Computed surface energy and band gap of selected films that contain sulfur

For 17 films that contain sulfur, the surface energy and band gap were computed with PBE, using Quantum ESPRESSO. The results are given in the table.

```
crystal            crystal structure    film  surface energy (J/m²)  band gap (eV)
Cs2S3(100)                    Cmc2_1   7.8 Å                  0.142          1.704
PbSnS2(110)                   Pmc2_1  14.8 Å                  0.197          1.245
Zn3HgS4(010)                      Cm   3.9 Å                  0.205          2.470
MgZn3Te2S2(11-20)               P3m1   8.3 Å                  0.231          1.968
Cd3Se2S(100)                   I-4m2   4.3 Å                  0.236          1.894
Zn4CdTe4S(100)                  Imm2   8.7 Å                  0.244          1.720
Cd4HgS5(11-20)                   R3m   8.4 Å                  0.302          1.381
CdS(10-10)                  wurtzite  10.9 Å                  0.320          1.435
ZnCu2PbS4(100)                   I-4   8.3 Å                  0.349          0.000
ReTeS(001)                     F-43m  15.3 Å                  0.483          0.000
YS(001)                    rock salt  13.8 Å                  0.515          0.000
BeS(110)                 zinc blende  12.1 Å                  0.625          2.718
CoSbS(001)                     P2_13  11.7 Å                  0.840          0.169
La2SO2(11-20)                  P-3m1   6.1 Å                  0.886          2.214
TiS(10-10)                 NiAs type   8.5 Å                  1.082          0.000
Y2SO2(11-20)                   P-3m1   7.6 Å                  1.124          2.606
Nb4CS2N(11-20)                 P-3m1   5.0 Å                  1.419          0.000
```

Of all the crystals listed, Nb4CS2N(11-20) has the highest surface energy, at 1.419 J/m². The lowest value belongs to Cs2S3(100), at 0.142 J/m². Knowing the band gap of a crystal in this table tells you little about its surface energy. Of the crystals in the table, 4 contain zinc. Their mean surface energy is 0.257 J/m², while the others average 0.629 J/m².